## Distance to the site's neighbours and change in volume per atom for a set of point defects in crystals that contain aluminium

Below are distance to the site's neighbours and change in volume per atom of 10 point defects in crystals that contain aluminium, calculated with optB88-vdW using CP2K 2026.2.

```
crystal    crystal structure                                           defect  mean distance to neighbours (Å)  change in volume (%)
Nb6AlIn                 Pm-3                                         16.7% Ta                           3.0593                -0.148
AlPt3             Cu3Au type                       Cd-doped, cell of 32 atoms                           2.8525                 1.281
Nb2AlCu                 Pmmm  12.5% Zn, +1% biaxial strain in the (001) plane                           2.8430                 0.395
TiAlRu2               P4/mmm                                           25% Ag                           2.7211                 4.104
AlRu               CsCl type                       Au-doped, cell of 32 atoms                           2.6471                 1.273
VAlFe2                  Immm  12.5% Zn, +2% biaxial strain in the (110) plane                           2.5414                 1.306
Nb2Al3Cu            P6_3/mmc                                           25% Pd                           2.5311                 0.813
AlGa2As3                P3m1                       Zn-doped, cell of 36 atoms                           2.4877                -0.033
ScAlN2                  R-3m                                         7.14% Si                           2.4496                 7.137
Al3Ga3PN5               P3m1                       Zn-doped, cell of 36 atoms                           2.1129                 0.482
```

At the top of the range in distance to the site's neighbours stands Nb6AlIn with 16.7% Ta with 3.0593 Å. At the bottom stands Zn-doped Al3Ga3PN5 with 2.1129 Å. No clear trend links distance to the site's neighbours to change in volume per atom in this set. Averaged over the 3 crystals that contain niobium, the distance to the site's neighbours is 2.8111 Å. The remaining crystals average 2.5446 Å.